Using PBE in GPAW, we calculated the transverse speed of sound, longitudinal speed of sound and Poisson's ratio of 9 crystals that contain copper, and the results are listed below. Mean atomic mass needs no calculation of the crystal. It is fixed by the formula.

```json
[
  {"crystal": "CuGePF (P4/mmm)", "mean atomic mass (u)": 46.54, "transverse speed of sound (km/s)": 2.955, "longitudinal speed of sound (km/s)": 5.2, "Poisson's ratio": 0.262},
  {"crystal": "CuSnPF (P4/mmm)", "mean atomic mass (u)": 58.06, "transverse speed of sound (km/s)": 2.570, "longitudinal speed of sound (km/s)": 4.6, "Poisson's ratio": 0.273},
  {"crystal": "NbCu3S4 (P-43m)", "mean atomic mass (u)": 51.47, "transverse speed of sound (km/s)": 2.483, "longitudinal speed of sound (km/s)": 4.2, "Poisson's ratio": 0.237},
  {"crystal": "CuMo (P4/mmm)", "mean atomic mass (u)": 79.75, "transverse speed of sound (km/s)": 2.368, "longitudinal speed of sound (km/s)": 5.3, "Poisson's ratio": 0.376},
  {"crystal": "AlInCu2Se4 (I-4)", "mean atomic mass (u)": 73.10, "transverse speed of sound (km/s)": 2.188, "longitudinal speed of sound (km/s)": 4.2, "Poisson's ratio": 0.318},
  {"crystal": "InCu3 (Cu3Au type)", "mean atomic mass (u)": 76.36, "transverse speed of sound (km/s)": 2.005, "longitudinal speed of sound (km/s)": 4.2, "Poisson's ratio": 0.355},
  {"crystal": "CuCl (wurtzite)", "mean atomic mass (u)": 49.50, "transverse speed of sound (km/s)": 1.608, "longitudinal speed of sound (km/s)": 3.9, "Poisson's ratio": 0.399},
  {"crystal": "CuBr (zinc blende)", "mean atomic mass (u)": 71.72, "transverse speed of sound (km/s)": 1.524, "longitudinal speed of sound (km/s)": 3.4, "Poisson's ratio": 0.375},
  {"crystal": "CuAgCl2 (P3m1)", "mean atomic mass (u)": 60.58, "transverse speed of sound (km/s)": 1.173, "longitudinal speed of sound (km/s)": 3.2, "Poisson's ratio": 0.422}
]
```

Of all entries, CuGePF has the highest transverse speed of sound at 2.955 km/s, and CuAgCl2 has the lowest transverse speed of sound at 1.173 km/s. A higher longitudinal speed of sound mostly comes with a higher transverse speed of sound in this table, though not in every case. Exceptions exist. For CuMo, the longitudinal speed of sound is 5.3 km/s and the transverse speed of sound 2.368 km/s, for CuSnPF they are 4.6 km/s and 2.570 km/s, so the longitudinal speed of sound of CuMo is higher while its transverse speed of sound is lower.